# Calculated density, formation energy and lattice parameter a for crystals of space group Cmm2 that contain molybdenum

Below are the calculated density, formation energy and lattice parameter a of 10 crystals of space group Cmm2 that contain molybdenum. The calculations used PET-OMAD-S as implemented in UPET 0.3.1. The mean atomic mass in the table comes from the formula of each crystal rather than from the calculations.

```
crystal,density (g/cm³),mean atomic mass (u),formation energy (eV/atom),a (Å)
ReMo,15.63,141.1,0.12,3.111
Nb2WMo,11.74,116.4,-0.02,3.181
TaNbMo2,11.80,116.4,-0.04,3.179
TaW2Mo,16.69,161.1,-0.04,3.171
TaWMo2,14.50,139.2,-0.04,3.165
Ta3NbWMo3,14.02,138.4,-0.07,3.199
Hf2WMoSi8,8.18,71.8,-0.46,4.634
Ta2WMoSi8,8.65,72.2,-0.50,4.569
V2WMoSi8,6.48,50.5,-0.54,4.478
Nb2WMoSi8,6.89,57.5,-0.54,4.571
```

Of the crystals in the table, 4 contain silicon. Their mean formation energy is −0.51 eV/atom, against −0.02 eV/atom for the others. On the whole, formation energy and lattice parameter a move in opposite directions here: where the formation energy is higher, the lattice parameter a is mostly smaller. The tendency does not hold for Hf2WMoSi8 and V2WMoSi8. Although the formation energy of Hf2WMoSi8 is higher (−0.46 eV/atom compared with −0.54 eV/atom), its lattice parameter a of 4.634 Å is larger than the 4.478 Å of V2WMoSi8.